# Point defects in crystals that contain titanium: substitution energy and density of states near the Fermi level

Calculated substitution energy and density of states near the Fermi level for 17 point defects in crystals that contain titanium are given in the table. The calculations used PBE as implemented in Quantum ESPRESSO.

<table>
<tr><th>crystal</th><th>crystal structure</th><th>defect</th><th>substitution energy (eV)</th><th>DOS within 0.4 eV of the Fermi level (states/eV per atom)</th></tr>
<tr><td>HfTiN2</td><td>P3m1</td><td>Mo-doped, cell of 48 atoms</td><td>2.67</td><td>0.37</td></tr>
<tr><td>Ti2CN</td><td>R-3m</td><td>Hf-doped, cell of 28 atoms</td><td>0.24</td><td>0.32</td></tr>
<tr><td>TiTa2C3</td><td>P-3m1</td><td>N-doped, cell of 24 atoms</td><td>−1.14</td><td>0.34</td></tr>
<tr><td>Zr3TiN4</td><td>R-3m</td><td>Sc-doped, cell of 32 atoms</td><td>−0.56</td><td>0.35</td></tr>
<tr><td>Sc3TiN4</td><td>Pm-3m</td><td>Ga-doped, cell of 32 atoms</td><td>4.20</td><td>0.18</td></tr>
<tr><td>TiTaNi4</td><td>F-43m</td><td>Hf-doped, cell of 24 atoms</td><td>−0.27</td><td>1.23</td></tr>
<tr><td>Zr3Ti2Si3</td><td>P6_3/mcm</td><td>Hf-doped, cell of 32 atoms</td><td>0.10</td><td>0.60</td></tr>
<tr><td>BaTi2As2O</td><td>P4/mmm</td><td>N-doped, cell of 24 atoms</td><td>2.24</td><td>0.59</td></tr>
<tr><td>ZrHfTi2N4</td><td>I-4m2</td><td>V-doped, cell of 32 atoms</td><td>1.55</td><td>0.42</td></tr>
<tr><td>TiTaAl6</td><td>P4/mmm</td><td>Sn-doped, cell of 32 atoms</td><td>1.31</td><td>0.30</td></tr>
<tr><td>Zr2TiN3</td><td>P2/m</td><td>Hf-doped, cell of 24 atoms</td><td>0.05</td><td>0.39</td></tr>
<tr><td>Ti4C3N</td><td>R-3m</td><td>O-doped, cell of 32 atoms</td><td>−1.88</td><td>0.24</td></tr>
<tr><td>ZrTiN2</td><td>P4/mmm</td><td>P-doped, cell of 32 atoms</td><td>3.84</td><td>0.44</td></tr>
<tr><td>TiWPC</td><td>P-6m2</td><td>As-doped, cell of 32 atoms</td><td>0.63</td><td>0.38</td></tr>
<tr><td>TiTaNbAl9</td><td>Fmm2</td><td>Cd-doped, cell of 36 atoms</td><td>1.26</td><td>0.30</td></tr>
<tr><td>TiCuSb</td><td>P6_3/mmc</td><td>Nb-doped, cell of 36 atoms</td><td>0.64</td><td>0.95</td></tr>
<tr><td>HfTiSi4</td><td>F222</td><td>Nb-doped, cell of 36 atoms</td><td>−0.14</td><td>0.33</td></tr>
</table>

The substitution energy ranges from −1.88 eV for O-doped Ti4C3N to 4.20 eV for Ga-doped Sc3TiN4. Comparing the density of states near the Fermi level with the substitution energy across the table, no consistent relation emerges. The 4 crystals that contain carbon have a mean substitution energy of −0.54 eV, against 1.30 eV for the others. Only neutral defects are considered here, and the energies assume exchange of atoms with the pure elements.